The table below lists the density of states near the Fermi level, maximum zone-centre phonon frequency without LO shift, mean nearest-neighbour distance and minimum optical phonon frequency of 12 crystals that contain tantalum, all calculated with vdW-DF-C09 in SIESTA 5.4.2.

<table>
<tr><th>crystal</th><th>structure</th><th>DOS within 0.2 eV of the Fermi level (states/eV per atom)</th><th>max. phonon at Γ, no LO shift (cm⁻¹)</th><th>mean nearest-neighbour distance (Å)</th><th>min. optical phonon at Γ (cm⁻¹)</th></tr>
<tr><td>TaTe2</td><td>P6_3/mmc</td><td>0.94</td><td>216.8</td><td>2.81</td><td>29.9</td></tr>
<tr><td>TaSe2</td><td>P6_3/mmc</td><td>0.84</td><td>262.7</td><td>2.61</td><td>18.6</td></tr>
<tr><td>TaS2</td><td>P6_3/mmc</td><td>0.77</td><td>399.9</td><td>2.47</td><td>24.3</td></tr>
<tr><td>Ta2RuRe</td><td>Heusler</td><td>0.66</td><td>193.2</td><td>2.74</td><td>159.2</td></tr>
<tr><td>TaSO</td><td>Cmmm</td><td>0.49</td><td>636.8</td><td>2.17</td><td>93.1</td></tr>
<tr><td>TaS2</td><td>CdI2 type</td><td>0.48</td><td>375.5</td><td>2.47</td><td>221.6</td></tr>
<tr><td>Ba2TaRuO6</td><td>Fm-3m</td><td>0.39</td><td>787.6</td><td>2.17</td><td>129.9</td></tr>
<tr><td>TaIr3</td><td>Cu3Au type</td><td>0.37</td><td>182.0</td><td>2.75</td><td>129.7</td></tr>
<tr><td>TaAlRu2</td><td>P4/mmm</td><td>0.23</td><td>366.4</td><td>2.66</td><td>139.5</td></tr>
<tr><td>TaAl3</td><td>I4/mmm</td><td>0.15</td><td>365.8</td><td>2.72</td><td>163.5</td></tr>
<tr><td>TaP</td><td>WC type</td><td>0.15</td><td>367.6</td><td>2.53</td><td>343.8</td></tr>
<tr><td>TaNbN2</td><td>P-6m2</td><td>0.08</td><td>663.3</td><td>2.22</td><td>151.9</td></tr>
</table>

Of all the entries, TaIr3 shows the lowest maximum zone-centre phonon frequency without LO shift and Ba2TaRuO6 the highest, with values of 182.0 cm⁻¹ and 787.6 cm⁻¹ respectively. As a rule, though not without exceptions, the crystals whose maximum zone-centre phonon frequency without LO shift is higher are those whose mean nearest-neighbour distance is smaller.

The comparison of TaTe2 with Ta2RuRe runs against this pattern. Although TaTe2 has a higher maximum zone-centre phonon frequency without LO shift (216.8 cm⁻¹ versus 193.2 cm⁻¹), its mean nearest-neighbour distance of 2.81 Å is larger than that of Ta2RuRe (2.74 Å). The series TaS2 (P6_3/mmc) 399.9 cm⁻¹, TaSe2 262.7 cm⁻¹, TaTe2 216.8 cm⁻¹ differs only in one element, taken from successive rows of the same group, and its maximum zone-centre phonon frequency without LO shift decreases throughout.